**Point defects in crystals that contain silicon and their calculated maximum shift of a host atom and outward shift of the neighbours**

Below, maximum shift of a host atom and outward shift of the neighbours for 11 point defects in crystals that contain silicon. All of it was calculated in LAMMPS at the Tersoff level.

| crystal | crystal structure | defect | max. shift of a host atom (Å) | mean outward shift of neighbours (Å) |
|---|---|---|---|---|
| Si3Ge2 | Imm2 | Si vacancy (next to 1 Ge and 3 Si), cell of 29 atoms | 2.4 | -0.58 |
| SiO2 | P4_12_12 | O vacancy, cell of 23 atoms | 1.1 | -0.28 |
| SiC | P6_3mc | C-on-Si antisite (site 1 of 3), cell of 48 atoms | 0.3 | -0.25 |
| SiGe9 | R3m | Si-on-Ge antisite (site 5 of 9), cell of 30 atoms | 0.0 | -0.03 |
| SiGe15 | Pm | Si-on-Ge antisite (site 8 of 15), cell of 32 atoms | 0.0 | -0.03 |
| SiGe7 | Amm2 | Ge-on-Si antisite, cell of 32 atoms | 0.0 | 0.03 |
| SiGe2 | P3m1 | Ge vacancy (site 6 of 8), cell of 35 atoms | 0.1 | 0.09 |
| SiGe4 | I-4m2 | Ge vacancy (site 2 of 5), cell of 49 atoms | 0.2 | 0.15 |
| SiGe | Imm2 | Si vacancy (next to 2 Ge and 2 Si), cell of 29 atoms | 0.2 | 0.15 |
| Si7Ge | R3m | Si vacancy (site 4 of 7), cell of 31 atoms | 0.8 | 0.17 |
| Si7C | Amm2 | Si vacancy (site 3 of 5), cell of 31 atoms | 0.5 | 0.51 |

The outward shift of the neighbours spans from the Si vacancy in Si3Ge2, at -0.58 Å, to the Si vacancy in Si7C, at 0.51 Å. In this table, outward shift of the neighbours and maximum shift of a host atom show no clear relation.